# Table of density and volume per atom for crystals that contain nickel

This table gathers calculated density and volume per atom for 10 crystals that contain nickel. The calculations were done in LAMMPS 22 Jul 2025 with EAM. Unlike the other columns, the mean atomic mass is not calculated here but taken from the formula.

| crystal | structure | density (g/cm³) | mean atomic mass (u) | volume per atom (Å³) |
|---|---|---|---|---|
| CoNiPt2 | R3m | 16.144 | 127 | 13.06 |
| FeCoNi2Pd2Pt2 | Pmmm | 13.476 | 104 | 12.86 |
| NiCu5 | C2/m | 8.919 | 63 | 11.68 |
| NiCu5 | P4/mmm | 8.877 | 63 | 11.74 |
| NiCu | P4/nmm | 8.844 | 61 | 11.48 |
| FeNi3 | P-6m2 | 8.644 | 58 | 11.14 |
| Fe2Ni3 | I4/mmm | 8.519 | 58 | 11.22 |
| Fe7Co5Ni2 | Cmmm | 8.342 | 57 | 11.42 |
| Fe7Co4Ni3 | P4/mmm | 8.323 | 57 | 11.44 |
| CoNi3Cu8 | Pm-3m | 7.297 | 62 | 14.10 |

The volume per atom spans from 11.14 Å³ for FeNi3 to 14.10 Å³ for CoNi3Cu8. As a rule of thumb for this table, the volume per atom is larger in crystals whose mean atomic mass is higher. The tendency does not hold everywhere. Compare FeCoNi2Pd2Pt2 and CoNi3Cu8: the mean atomic mass is 104 u for FeCoNi2Pd2Pt2 and 62 u for CoNi3Cu8, while the volume per atom is 12.86 Å³ for FeCoNi2Pd2Pt2 and 14.10 Å³ for CoNi3Cu8, so the volume per atom of FeCoNi2Pd2Pt2 is smaller.